Maximum gap near the Fermi level, outward shift of the neighbours and maximum shift of a host atom for a set of carbon vacancies

The table lists the maximum gap near the Fermi level, outward shift of the neighbours and maximum shift of a host atom of 13 carbon vacancies, all calculated with PBEsol in GPAW.

```
crystal    crystal structure                                                                                defect  max. gap near the Fermi level (eV)  mean outward shift of neighbours (Å)  max. shift of a host atom (Å)
GeC                        –                                                    C vacancy, sheet, cell of 31 atoms                                0.48                                 -0.14                          0.775
In2CS                    R3m                                                           C vacancy, cell of 27 atoms                                0.83                                  0.01                          0.774
SiSnC2                  P3m1                                   C vacancy (next to 3 Si and 1 Sn), cell of 35 atoms                                0.53                                  0.00                          0.453
GeSnC2                     –                            C vacancy (next to 2 Ge and 1 Sn), sheet, cell of 31 atoms                                0.54                                 -0.10                          0.380
SiC3                     R3m  C vacancy (next to 4 C), −0.75% biaxial strain in the (0001) plane, cell of 27 atoms                                0.61                                  0.23                          0.347
Ga2CS                     Cm                C vacancy, +3.6% biaxial strain in the (10-10) plane, cell of 31 atoms                                0.63                                  0.04                          0.258
B4C                     R-3m                                             C vacancy (2-fold site), cell of 29 atoms                                1.11                                  0.25                          0.247
Si2GeSnC4                 Pm                             C vacancy (next to 1 Ge, 1 Si and 2 Sn), cell of 31 atoms                                0.77                                 -0.07                          0.231
SiC5                    P3m1  C vacancy (site 1 of 5), +0.75% biaxial strain in the (0001) plane, cell of 53 atoms                                0.33                                  0.03                          0.182
Si3Ge2C5                 R3m                                             C vacancy (site 2 of 5), cell of 39 atoms                                0.24                                  0.08                          0.179
TiSiC2                   R3m                                   C vacancy (next to 1 Si and 3 Ti), cell of 27 atoms                                0.47                                 -0.03                          0.145
Mg3TeC                 Pm-3m                                                           C vacancy, cell of 39 atoms                                0.82                                  0.06                          0.061
SiC                     P3m1                                             C vacancy (site 5 of 5), cell of 39 atoms                                0.75                                  0.02                          0.041
```

The largest maximum gap near the Fermi level in the table, 1.11 eV, was found for the C vacancy in B4C. The smallest, 0.24 eV, was found for the C vacancy in Si3Ge2C5. Sorting the crystals by outward shift of the neighbours did not bring the maximum gaps near the Fermi level into any clear order. The 7 crystals that contain silicon had a mean maximum gap near the Fermi level of 0.53 eV, the others one of 0.73 eV.